We start from 7 crystals that contain nickel. For each of them the table gives the mean nearest-neighbour distance, Fermi velocity, formation energy and density, calculated at the SCAN+rVV10 level with VASP 6.6.1.

| crystal | mean nearest-neighbour distance (Å) | mean Fermi velocity (×10⁵ m/s) | formation energy (eV/atom) | density (g/cm³) |
|---|---|---|---|---|
| NiAuSnSb (P3m1) | 2.62 | 7.659 | −0.2583 | 10.68 |
| FeNiPt2 (P2/m) | 2.60 | 4.746 | −0.2832 | 15.89 |
| InNiAuSn (P3m1) | 2.60 | 8.403 | −0.2793 | 10.72 |
| FeNiPd2 (P2/m) | 2.60 | 4.506 | −0.0817 | 10.30 |
| NiRh2 (Immm) | 2.56 | 2.927 | 0.0533 | 11.73 |
| NiAuPdSn (P3m1) | 2.51 | 4.975 | −0.0792 | 11.37 |
| FeCo2Ni (P2/m) | 2.45 | 3.589 | −0.0763 | 8.96 |

In most cases, the crystal with the higher formation energy has the lower Fermi velocity. NiAuSnSb and FeNiPt2 go against this. The formation energy is higher for NiAuSnSb (−0.2583 eV/atom) than for FeNiPt2 (−0.2832 eV/atom), whereas the Fermi velocity of NiAuSnSb, 7.659 ×10⁵ m/s, is higher than that of FeNiPt2, 4.746 ×10⁵ m/s.